## Computed maximum zone-centre phonon frequency without LO shift and volume per atom of crystals of space group C2/m

For 10 crystals of space group C2/m, the table gives the maximum zone-centre phonon frequency without LO shift and volume per atom, as calculated with SevenNet-0 in SevenNet 0.13.0.

| crystal | max. phonon at Γ, no LO shift (cm⁻¹) | volume per atom (Å³) |
|---|---|---|
| Ti2CuMo9 | 221 | 15.521 |
| Co3NiIr2 | 269 | 12.162 |
| Al3CoIr2 | 370 | 13.147 |
| FeNi5O6 | 519 | 9.601 |
| Ti6AlN7 | 545 | 9.530 |
| Lu4PClO4 | 556 | 16.553 |
| CrMo5N6 | 615 | 9.973 |
| TiTa5C6 | 624 | 11.093 |
| Sr2NbRuO6 | 708 | 13.003 |
| Al2Ga2SiO8 | 837 | 10.216 |

The highest maximum zone-centre phonon frequency without LO shift belongs to Al2Ga2SiO8, at 837 cm⁻¹. The lowest belongs to Ti2CuMo9, at 221 cm⁻¹. Sorting by maximum zone-centre phonon frequency without LO shift gives no clear order in the volume per atom. The 4 crystals that contain oxygen have a mean maximum zone-centre phonon frequency without LO shift of 655 cm⁻¹, the others one of 441 cm⁻¹.